Net spin moment per atom, surface energy, density of states near the Fermi level and work function for films with (001) faces that contain oxygen

The table lists the net spin moment per atom, surface energy, density of states near the Fermi level and work function of 9 films with (001) faces that contain oxygen, calculated with PBE in VASP.

<table>
<tr><th>crystal</th><th>crystal structure</th><th>film</th><th>net moment per atom (μB)</th><th>surface energy (J/m²)</th><th>DOS within 0.2 eV of the Fermi level (states/eV per atom)</th><th>work function (eV)</th></tr>
<tr><td>Ba2RuO4(001)</td><td>I4/mmm</td><td>20.4 Å</td><td>0.222</td><td>0.36</td><td>0.5</td><td>1.980</td></tr>
<tr><td>VMnO4(001)</td><td>P2_1/c</td><td>9.8 Å</td><td>0.667</td><td>0.81</td><td>0.3</td><td>5.371</td></tr>
<tr><td>Fe2TeO6(001)</td><td>P4_2/mnm</td><td>4.5 Å</td><td>0.875</td><td>1.06</td><td>0.3</td><td>5.718</td></tr>
<tr><td>SrRuO3(001)</td><td>Pnma</td><td>8.4 Å</td><td>0.365</td><td>1.03</td><td>0.4</td><td>4.458</td></tr>
<tr><td>VO2(001)</td><td>C2/m</td><td>18.5 Å</td><td>0.333</td><td>0.35</td><td>0.4</td><td>4.745</td></tr>
<tr><td>MnO(001)</td><td>rock salt</td><td>11.1 Å</td><td>2.430</td><td>0.51</td><td>0.3</td><td>3.119</td></tr>
<tr><td>NiO(001)</td><td>rock salt</td><td>12.6 Å</td><td>0.810</td><td>0.62</td><td>0.8</td><td>4.303</td></tr>
<tr><td>MnO2(001)</td><td>rutile</td><td>4.3 Å</td><td>1.000</td><td>1.98</td><td>0.7</td><td>5.416</td></tr>
<tr><td>MnFeO2(001)</td><td>I4_1/amd</td><td>6.7 Å</td><td>2.144</td><td>0.46</td><td>0.6</td><td>3.351</td></tr>
</table>

Of these crystals, Fe2TeO6(001) has the largest work function, at 5.718 eV, and Ba2RuO4(001) the smallest work function, at 1.980 eV. Where the work function is larger, the surface energy is mostly higher as well. VO2(001) is an exception: its work function is larger than that of MnO(001) (4.745 eV against 3.119 eV), yet its surface energy is lower (0.35 J/m² against 0.51 J/m²). With almost equal work function, 5.371 eV for VMnO4(001) and 5.416 eV for MnO2(001), the two differ clearly in surface energy: 0.81 J/m² against 1.98 J/m².